## Calculated mean nearest-neighbour distance, band gap and formation energy of crystals that contain strontium

Calculations with PBEsol in GPAW gave mean nearest-neighbour distance, band gap and formation energy for 11 crystals that contain strontium. The results are listed below. With PBEsol, calculated band gaps are usually too small compared with measurement.

| crystal | mean nearest-neighbour distance (Å) | band gap (eV) | formation energy (eV/atom) |
|---|---|---|---|
| Ba2SrIrO6 (Fm-3m) | 2.181 | 0.00 | -2.117 |
| SrCuP (P6_3/mmc) | 2.622 | 0.00 | -0.853 |
| RbSrInP2 (P-4m2) | 2.939 | 0.42 | -0.431 |
| Sr2TiRuO6 (I4/m) | 2.088 | 0.00 | -2.577 |
| BaSrZr2O6 (Amm2) | 2.207 | 3.23 | -3.363 |
| SrCdF4 (P4/mmm) | 2.383 | 3.98 | -3.023 |
| SrHfSe3 (P4mm) | 2.671 | 0.24 | -1.437 |
| SrCu2Sb2 (P-3m1) | 2.712 | 0.00 | -0.306 |
| SrGeS3 (cubic perovskite) | 2.575 | 0.00 | -0.842 |
| Sr4ZrHf2TiO12 (P4/m) | 2.134 | 2.79 | -3.350 |
| BaSrTi2O6 (Pmm2) | 2.083 | 1.83 | -3.209 |

Sorted by formation energy, the crystals show a mostly falling band gap. A crystal with a higher formation energy usually has a smaller band gap. RbSrInP2 does not follow this. Its formation energy is higher than that of Ba2SrIrO6, -0.431 eV/atom against -2.117 eV/atom. Yet its band gap is larger: 0.42 eV against 0.00 eV.